Computed net spin moments per atom for a set of crystals that contain cadmium

Listed below are 10 crystals that contain cadmium together with their net spin moments per atom, as calculated with r2SCAN in VASP. The geometries used here come from an earlier relaxation with PBE. The mean atomic mass is not a result of the calculations. It follows directly from the chemical formula.

```
crystal	structure	net moment per atom (μB)	mean atomic mass (u)
MnCdTeSe	P3m1	1.250	93
MnCdTe2	P312	1.245	106
Mn3ZnCd2Te6	P312	1.240	102
Cd2Fe3Ni3C2	P4mm	0.737	59
Cd2FeAgTe4	Cm	0.550	112
Cd3CoS4	Amm2	0.375	66
TiMnCd2O6	P4/mmm	0.307	42
MnAl9CdMo	P-6m2	0.211	42
MnCdS2	I-42d	0.000	58
MnCdO2	Pmmm	0.000	50
```

The mean atomic mass and the net spin moment per atom broadly go together: where the mean atomic mass is higher, the net spin moment per atom is usually larger as well. A counterexample is provided by Cd2FeAgTe4 and MnCdTeSe. With a mean atomic mass of 112 u, Cd2FeAgTe4 lies above MnCdTeSe at 93 u, but its net spin moment per atom, at 0.550 μB, is smaller than the 1.250 μB found for MnCdTeSe. Cd2Fe3Ni3C2 and MnCdS2 have almost equal mean atomic mass, 59 u and 58 u, yet their net spin moment per atom is quite different: 0.737 μB for the first and 0.000 μB for the second. The 4 crystals that contain tellurium have a mean net spin moment per atom of 1.071 μB, the others one of 0.272 μB.